# Computed band gaps of crystals of space group P3m1 that contain sulfur

The values in this table are band gaps for 9 crystals of space group P3m1 that contain sulfur, calculated in VASP at the LAK level. For the structures themselves, a relaxation with PBE+D3(BJ) was done first, and these calculations start from it. The mean atomic mass in the table is not a calculated result. It follows directly from the formula.

```json
[
  {"crystal": "Ti2SeS3", "band gap (eV)": 0.000, "mean atomic mass (u)": 45.15},
  {"crystal": "NbSnSeS3", "band gap (eV)": 0.000, "mean atomic mass (u)": 64.46},
  {"crystal": "Nb2TeSeS2", "band gap (eV)": 0.000, "mean atomic mass (u)": 76.08},
  {"crystal": "TaSnSeS3", "band gap (eV)": 0.000, "mean atomic mass (u)": 79.14},
  {"crystal": "Ga4Te2SeS", "band gap (eV)": 1.019, "mean atomic mass (u)": 80.64},
  {"crystal": "Mo2TeSe2S", "band gap (eV)": 0.640, "mean atomic mass (u)": 84.92},
  {"crystal": "Hf3TiSe5S3", "band gap (eV)": 0.236, "mean atomic mass (u)": 89.53},
  {"crystal": "W2SeS3", "band gap (eV)": 1.011, "mean atomic mass (u)": 90.47},
  {"crystal": "W3MoSe6S2", "band gap (eV)": 0.810, "mean atomic mass (u)": 98.78}
]
```

On the whole, the mean atomic mass rises along with the band gap: where the band gap is larger, the mean atomic mass is usually higher too. The trend does not hold everywhere. Ga4Te2SeS has a larger band gap than Hf3TiSe5S3 (1.019 eV vs. 0.236 eV), and still its mean atomic mass (80.64 u) is lower than that of Hf3TiSe5S3 (89.53 u).